### Band gap, electron affinity and ionisation energy for a set of films with (100) faces that contain oxygen

Below are 6 films with (100) faces that contain oxygen with their band gap, electron affinity and ionisation energy, as calculated using SIESTA with RPBE. Before these calculations, all structures were relaxed using PBE.

```
crystal       crystal structure    film  band gap (eV)  electron affinity (eV)  ionisation energy (eV)
SnSiO4(100)             P-42_1m   9.1 Å           1.76                    5.38                     7.1
SiO2(100)                C222_1  13.1 Å           1.45                    4.96                     6.4
Ga2O3(100)                 C2/m   6.1 Å           2.11                    4.78                     6.9
LiGeBO4(100)                I-4   9.1 Å           3.35                    3.60                     7.0
YTaO4(100)                 P2_1   5.2 Å           3.01                    3.37                     6.4
ZrO2(100)                Pca2_1  13.3 Å           3.64                    3.26                     6.9
```

Band gap and electron affinity tend to move in opposite directions here, with some exceptions. Against the tendency, SnSiO4(100) shows a larger band gap than SiO2(100) (1.76 eV vs. 1.45 eV), while its electron affinity is larger (5.38 eV vs. 4.96 eV). The largest band gap in the table belongs to ZrO2(100) (3.64 eV), the smallest to SiO2(100) (1.45 eV).